**Calculated volume per atom and density for crystals of space group I4/mmm**

Calculated here with r2SCAN in VASP: volume per atom and density of 17 crystals of space group I4/mmm, one row per crystal. For reference, the mean atomic mass is read off the formula rather than calculated.

| crystal | mean atomic mass (u) | volume per atom (Å³) | density (g/cm³) |
|---|---|---|---|
| Be | 9 | 7.9 | 1.90 |
| ZrB3 | 31 | 10.5 | 4.91 |
| Ni | 59 | 10.6 | 9.16 |
| ScBe3 | 18 | 11.6 | 2.57 |
| Li2Rh | 39 | 12.9 | 5.03 |
| MoSi2 | 51 | 13.4 | 6.30 |
| Rh | 103 | 13.8 | 12.37 |
| NbAg3 | 104 | 17.4 | 9.93 |
| SiO2 | 20 | 17.4 | 1.91 |
| Au | 197 | 17.7 | 18.52 |
| CaFe2As2 | 60 | 17.8 | 5.63 |
| Zr2Au | 126 | 21.1 | 9.95 |
| Sn | 119 | 27.2 | 7.25 |
| Bi | 209 | 31.2 | 11.14 |
| Te | 128 | 36.7 | 5.78 |
| I | 127 | 40.4 | 5.22 |
| K | 39 | 76.6 | 0.85 |

- Looking down the density column, the values run from 0.85 g/cm³ for K to 18.52 g/cm³ for Au.
- On the whole, mean atomic mass and density rise together. Where the mean atomic mass is higher, the density is mostly higher too.
- Not every pair follows the tendency. The mean atomic mass of Te is higher than that of Rh (128 u versus 103 u), while its density of 5.78 g/cm³ is lower than the 12.37 g/cm³ of Rh.
- For Te the atoms weigh more on average, yet the density is lower than for Rh. They take up more room: 36.7 Å³ per atom against 13.8 Å³.
- A further pair goes against the trend as well. Compared with Ni, I has the higher mean atomic mass, 127 u against 59 u, but its density, at 5.22 g/cm³, is lower than the 9.16 g/cm³ of Ni.
- Volume per atom explains it. At 40.4 Å³ for I against 10.6 Å³ for Ni, the extra room outweighs the heavier atoms of I, leaving it less dense.